# Computed defect formation energy, gap between filled and empty levels and outward shift of the neighbours across point defects in crystals that contain selenium

This table covers 10 point defects in crystals that contain selenium. It shows defect formation energy, gap between filled and empty levels and outward shift of the neighbours. Each value is a PBE result from VASP 6.6.1.

| crystal | crystal structure | defect | defect formation energy (eV) | gap between filled and empty levels (eV) | mean outward shift of neighbours (Å) |
|---|---|---|---|---|---|
| Cd3Te2Se | P3m1 | Cd vacancy (next to 1 Se and 3 Te), cell of 23 atoms | 2.57 | 0.00 | -0.21 |
| KPt2Se3 | R-3m | Se vacancy, cell of 23 atoms | 2.58 | 0.03 | -0.15 |
| MgCdSeS | R3m | S-on-Se antisite, cell of 28 atoms | -0.23 | 1.62 | -0.09 |
| Hg6TeSe2S3 | P3m1 | S-on-Se antisite (site 1 of 2), cell of 36 atoms | 0.17 | 0.00 | -0.09 |
| GaSb3Te4Se2 | – | Te vacancy (site 2 of 4), sheet, cell of 19 atoms | 0.93 | 0.38 | -0.06 |
| Cd4Hg2Se3S3 | P3m1 | Hg-on-Cd antisite (site 2 of 4), cell of 36 atoms | 0.91 | 0.00 | 0.02 |
| HfTeSe | – | Te-on-Se antisite, sheet, cell of 36 atoms | 0.66 | 0.41 | 0.05 |
| MgGeSeS | R3m | Ge vacancy, cell of 27 atoms | 0.72 | 0.00 | 0.07 |
| AlCuSe2 | I-42d | Se vacancy, cell of 31 atoms | 3.07 | 1.17 | 0.09 |
| Sn2Pb3SeS4 | Cm | Pb vacancy (site 3 of 3), cell of 29 atoms | 1.61 | 0.00 | 0.17 |

Defect formation energy spans from -0.23 eV for the S-on-Se antisite in MgCdSeS to 3.07 eV for the Se vacancy in AlCuSe2. So the Se vacancy in AlCuSe2 has the highest defect formation energy and the S-on-Se antisite in MgCdSeS the lowest defect formation energy. Knowing the outward shift of the neighbours of a crystal here does not help predict its defect formation energy. Of the crystals listed, 5 contain sulfur. On average their defect formation energy is 0.64 eV, against 1.96 eV for the rest. For these defects, the charge is zero. Their energies are given for exchange of atoms with the pure elements.